The table below gives the electron affinity, surface energy, ionisation energy and band gap of 7 films that contain antimony, as calculated with PBE in VASP.

```
crystal            crystal structure    film  electron affinity (eV)  surface energy (J/m²)  ionisation energy (eV)  band gap (eV)
Al2GaSb2As(11-20)               P3m1   4.3 Å                    3.66                  0.417                   5.160           1.50
Al3Ga2Sb5(11-20)                 R3m   4.4 Å                    3.75                  0.408                   4.999           1.25
Ga3InSb4(11-20)                  R3m   4.5 Å                    3.86                  0.319                   4.836           0.97
InBSbP(11-20)                   P3m1   7.9 Å                    3.91                  0.380                   4.702           0.79
CaZn2Sb2(11-20)                P-3m1   9.0 Å                    3.32                  0.429                   4.034           0.71
Al2InSb3(010)                   Imm2  13.5 Å                    4.03                  0.532                   4.701           0.68
Al4SbAs3(11-20)                  R3m   6.2 Å                    4.98                  0.655                   5.129           0.15
```

The values of surface energy lie between 0.319 J/m², found for Ga3InSb4(11-20), and 0.655 J/m², found for Al4SbAs3(11-20). The surface energy generally decreases as the band gap increases. Where the band gap is larger, the surface energy is for the most part lower. Compare Al2GaSb2As(11-20) and Ga3InSb4(11-20): the band gap is larger for Al2GaSb2As(11-20) (1.50 eV against 0.97 eV), whereas the surface energy of Al2GaSb2As(11-20) is higher (0.417 J/m² against 0.319 J/m²). This does not follow the tendency.